Table of volumes per atom for crystals of space group I2_12_12_1

This table holds calculated values, not measured ones: the volumes per atom of 14 crystals of space group I2_12_12_1, obtained with PET-OMat-S in UPET 0.3.1. The column for mean atomic mass needs no calculation. It follows from the formula of each crystal.

```
crystal,volume per atom (Å³),mean atomic mass (u)
InAgAsCl,30.129,83
GeSn,29.983,96
MgPbAsP,28.603,84
Zn2HgTe3,28.541,119
Cd2SeS,27.961,84
Al3AgAsPTe2,26.445,69
SiGe2Sn,25.747,73
AlGa3Sb2P2,25.223,68
GaInAsP,25.039,73
AlIn3P4,24.845,62
GaCuAsCl,22.971,61
GaSbAsN,20.286,70
SiGePbC,19.700,80
GaInAsN,19.187,68
```

On the whole, the mean atomic mass is higher where the volume per atom is larger, though not in every case. AlGa3Sb2P2 and SiGePbC go against this: with 25.223 Å³ against 19.700 Å³, AlGa3Sb2P2 has the larger volume per atom, while its mean atomic mass (68 u) is lower than that of SiGePbC (80 u). A further exception is InAgAsCl. Its volume per atom is larger than that of Zn2HgTe3 (30.129 Å³ against 28.541 Å³), yet its mean atomic mass is lower (83 u against 119 u).